Table of mean nearest-neighbour distance and minimum direct gap for crystals that contain silicon

This table gives calculated mean nearest-neighbour distance and minimum direct gap for 11 crystals that contain silicon. The method is PBEsol, and the calculations were done in the unnamed code.

| crystal | structure | mean nearest-neighbour distance (Å) | minimum direct gap (eV) |
|---|---|---|---|
| SiGe | wurtzite | 2.3938 | 0.403 |
| MgSiO3 | Imm2 | 1.8135 | 4.567 |
| Sr4AlGa3Si4H4 | P3m1 | 2.1006 | 0.982 |
| HfSiSn2O8 | P3m1 | 1.7884 | 2.865 |
| Si3GeO8 | P3m1 | 1.6162 | 4.743 |
| Hf4Ti2SiGeO16 | P-4m2 | 1.8024 | 3.892 |
| YSc2GaSiO8 | Cm | 1.9150 | 3.518 |
| Si7Ge3 | R3m | 2.3680 | 1.082 |
| WSiO5 | Pm | 1.7342 | 2.704 |
| ZrSiO4 | Cmmm | 1.8516 | 1.381 |
| Si2GeSn | P31m | 2.4287 | 0.305 |

There is a broad trend in the table. A larger minimum direct gap tends to go with a smaller mean nearest-neighbour distance, though not in every case. MgSiO3 and WSiO5 go against this. Although MgSiO3 has the larger minimum direct gap of the two (4.567 eV and 2.704 eV), its mean nearest-neighbour distance of 1.8135 Å is larger than the 1.7342 Å of WSiO5. Si2GeSn has the largest mean nearest-neighbour distance in the table, 2.4287 Å. The smallest mean nearest-neighbour distance belongs to Si3GeO8, at 1.6162 Å.